Table of minimum direct gap and ionisation energy for films with (110) faces

Calculations with PBE in GPAW provided the minimum direct gap and ionisation energy of the 11 films with (110) faces listed here.

\begin{tabular}{lrrrr}
\hline
crystal & crystal structure & film & minimum direct gap (eV) & ionisation energy (eV) \\
\hline
Ge(110) & Ia-3 & 7.5 Å, H-capped & 0.517 & 4.516 \\
AlSb(110) & zinc blende & 11.0 Å & 1.231 & 4.847 \\
In2AsP(110) & I-42d & 8.6 Å & 0.992 & 5.071 \\
ZnSe2(110) & Pa-3 & 6.7 Å & 0.769 & 5.078 \\
TiS2(110) & Pca2\_1 & 12.7 Å & 0.577 & 5.563 \\
CdS(110) & zinc blende & 18.7 Å & 1.326 & 5.983 \\
Si7Se2S12(110) & – & 14 Å, Se at the surface & 2.178 & 6.338 \\
TiO2(110) & I4\_1/amd & 5.4 Å & 2.840 & 7.250 \\
CdF2(110) & fluorite & 7.7 Å & 2.978 & 7.446 \\
SnSiO4(110) & I4\_1/amd & 11.6 Å & 1.770 & 7.899 \\
KNaGeF6(110) & F-43m & 5.9 Å & 5.528 & 8.304 \\
\hline
\end{tabular}

- The minimum direct gap and the ionisation energy tend to rise together: a larger minimum direct gap usually comes with a higher ionisation energy.
- The tendency fails for AlSb(110) and TiS2(110). Although AlSb(110) has the larger minimum direct gap, 1.231 eV against 0.577 eV, its ionisation energy of 4.847 eV is lower than the 5.563 eV of TiS2(110).
- Among these crystals, the ionisation energy is highest for KNaGeF6(110), at 8.304 eV, and lowest for Ge(110), at 4.516 eV.